# Calculated surface energy and mean nearest-neighbour distance of films with (001) faces

The 12 films with (001) faces below are listed with their surface energy and mean nearest-neighbour distance, computed by MACE-MPA-0+D3(BJ) in MACE.

| crystal | crystal structure | film | surface energy (J/m²) | mean nearest-neighbour distance (Å) |
|---|---|---|---|---|
| KCl(001) | rock salt | 18.7 Å | 0.24 | 3.138 |
| NaSbO2(001) | C2/c | 8.7 Å | 0.64 | 2.062 |
| CaTiO3(001) | Pnma | 10.7 Å | 1.33 | 1.959 |
| MgSiO3(001) | C2/c | 7.4 Å | 1.47 | 1.701 |
| TaAlO4(001) | P2/c | 9.9 Å | 1.63 | 1.877 |
| TaNO(001) | P2_1/c | 5.2 Å | 1.67 | 1.951 |
| ZrSnO4(001) | I4_1/amd | 5.2 Å | 1.80 | 2.040 |
| HfSO(001) | P2_13 | 11.3 Å | 1.81 | 2.181 |
| MgTiN2(001) | Pnma | 10.7 Å | 2.12 | 1.949 |
| NiRuSi2(001) | P2_1 | 4.6 Å | 2.34 | 2.382 |
| TaAs2(001) | C2/m | 20.2 Å | 2.34 | 2.589 |
| W2MoSi6(001) | C222 | 13.2 Å | 2.59 | 2.525 |

KCl(001) has the largest mean nearest-neighbour distance in the table, 3.138 Å. The smallest is that of MgSiO3(001), 1.701 Å. The surface energy does not follow the mean nearest-neighbour distance in any consistent way here. Pair with matching mean nearest-neighbour distance but differing surface energy: NaSbO2(001) (2.062 Å, 0.64 J/m²) and ZrSnO4(001) (2.040 Å, 1.80 J/m²).